Crystals of space group R3m that contain selenium: transverse speed of sound, elastic constant C33 and Young's modulus

We start with a table of 10 crystals of space group R3m that contain selenium. Its columns show the transverse speed of sound, elastic constant C33 and Young's modulus, each calculated with UPET at the PET-OMat-S+D3(BJ) level.

| crystal | transverse speed of sound (km/s) | C33 (GPa) | Young's modulus (GPa) |
|---|---|---|---|
| Cd2TeSe | 1.4 | 68 | 32.28 |
| Hg2TeSe | 1.3 | 71 | 36.12 |
| HgCdSe2 | 1.4 | 76 | 37.46 |
| Cd3HgSe3S | 1.5 | 77 | 38.01 |
| MgCdSe2 | 1.8 | 77 | 39.94 |
| Zn2TeSe | 2.0 | 98 | 59.41 |
| ZnCdSe2 | 1.9 | 99 | 51.77 |
| MgZn4Se4S | 2.3 | 113 | 65.03 |
| Zn3CdSeS3 | 2.4 | 118 | 70.70 |
| Zn3BeSeS3 | 3.0 | 144 | 96.59 |

Of the crystals in the table, Zn3BeSeS3 has the highest elastic constant C33, at 144 GPa, and Cd2TeSe has the lowest, at 68 GPa. The Young's modulus and the elastic constant C33 tend to rise together in this table, although not without exception. Compare Zn2TeSe with ZnCdSe2. Although Zn2TeSe has the higher Young's modulus of the two (59.41 GPa and 51.77 GPa), its elastic constant C33 of 98 GPa is lower than the 99 GPa of ZnCdSe2. Only one element differs along the series Zn2TeSe 98 GPa, Cd2TeSe 68 GPa, Hg2TeSe 71 GPa, each time taking the next element down the same group, but the elastic constant C33 follows no single direction. The 5 crystals that contain zinc have a mean elastic constant C33 of 114 GPa, while the rest have a mean of 74 GPa.

It is worth remembering that not all of these crystals need to be makeable, and calculations of this kind cannot tell us which are. Some exist only on paper.